## Computed effective electron mass and volume per atom of crystals of three elements

The table lists the effective electron mass and volume per atom of 8 crystals of three elements, all calculated with LDA in VASP.

\begin{tabular}{lrr}
\hline
crystal & electron mass (mₑ) & volume per atom (Å³) \\
\hline
TaNO (P2\_1/c) & 0.768 & 10.4 \\
Sr3P2O8 (R-3m) & 0.454 & 12.2 \\
MgSiO3 (R-3) & 0.412 & 8.6 \\
NaTlS2 (R-3m) & 0.361 & 21.1 \\
ScInN2 (Cm) & 0.252 & 14.3 \\
InAlN2 (Pmc2\_1) & 0.193 & 12.5 \\
K2Pb2Se5 (C2/c) & 0.173 & 27.2 \\
Y2CdSe4 (spinel) & 0.131 & 27.2 \\
\hline
\end{tabular}

Sorting the table by volume per atom shows the effective electron mass decreasing for the most part. NaTlS2 and InAlN2 do not fit the pattern. With 21.1 Å³, NaTlS2 has a larger volume per atom than InAlN2 with 12.5 Å³, yet the effective electron mass of NaTlS2 (0.361 mₑ) is larger than that of InAlN2 (0.193 mₑ). Averaged over the 3 crystals that contain oxygen, the volume per atom is 10.4 Å³, against 20.5 Å³ for the others.